**Crystals that contain selenium: calculated transverse speed of sound and effective hole mass**

This table holds the transverse speed of sound and effective hole mass that I calculated for 8 crystals that contain selenium. The calculations were done with PBEsol in VASP.

| crystal | structure | transverse speed of sound (km/s) | hole mass (mₑ) |
|---|---|---|---|
| Mg3Zn3Te2Se4 | Cm | 1.997 | 0.33 |
| Zn2TeSe | Pmn2_1 | 2.134 | 0.21 |
| Al2Se2S | Cm | 2.412 | 0.80 |
| BaLi2GeSe4 | I-42m | 2.039 | 0.67 |
| ZnBe3Se2S2 | R3m | 3.514 | 0.43 |
| Mg6Se5S | P-62m | 3.031 | 0.43 |
| Zn2BeSeS2 | I-4m2 | 3.004 | 0.37 |
| VCu3Se3S | R3m | 2.173 | 0.53 |

Of all the crystals, ZnBe3Se2S2 has the highest transverse speed of sound, at 3.514 km/s, and Mg3Zn3Te2Se4 has the lowest, at 1.997 km/s. I see no clear relation between the effective hole mass and the transverse speed of sound in this table. The mean transverse speed of sound is 2.827 km/s for the 5 crystals that contain sulfur and 2.057 km/s for those that do not.